# Table of change in volume per atom and distance to the site's neighbours, point defects in crystals that contain molybdenum

Set: 16 point defects in crystals that contain molybdenum. Quantities: change in volume per atom and distance to the site's neighbours. Source: PET-MAD-S 1.6 calculations in UPET.

| crystal | crystal structure | defect | change in volume (%) | mean distance to neighbours (Å) |
|---|---|---|---|---|
| MoSi7C8 | R3m | 12.5% N | -1.042 | 1.899 |
| Ti2Mo2CN | I-4m2 | B-doped, cell of 30 atoms | 1.283 | 2.150 |
| Hf2MoSiC4 | P3m1 | B-doped, cell of 32 atoms | 0.723 | 2.153 |
| TiNb2MoN4 | P-3m1 | 6.25% C | 0.630 | 2.161 |
| TaWMo2N4 | P3m1 | 25% B | 3.371 | 2.222 |
| HfMoN2 | P-6m2 | C-doped, cell of 36 atoms | 0.410 | 2.236 |
| TaMoC2 | P-6m2 | 11.1% Nb | 0.037 | 2.292 |
| W3Mo2P3C2 | P3m1 | 16.7% Ta | 0.604 | 2.386 |
| Ti3MoSi8 | Imm2 | Mg-doped, cell of 60 atoms | 0.684 | 2.686 |
| Al5CuWMo | P4/mmm | 20% Ge | -0.359 | 2.756 |
| ReMoTe2S2 | Imm2 | Br-doped, cell of 24 atoms | -0.527 | 2.796 |
| PtMo3 | Pm-3n | 12.5% Au | 0.250 | 2.800 |
| WMo2 | C2/m | 4.17% Pb | 1.021 | 2.828 |
| NbAlMo2 | Ama2 | 12.5% Ti | -0.412 | 2.914 |
| TiMoSi | Ima2 | 25% Ta | 1.368 | 2.953 |
| HfMo2 | cubic Laves | 25% Sc | 0.501 | 3.164 |

Of all entries, HfMo2 with 25% Sc shows the largest distance to the site's neighbours, 3.164 Å. At the other end is MoSi7C8 with 12.5% N, with 1.899 Å. No clear trend links the change in volume per atom to the distance to the site's neighbours here.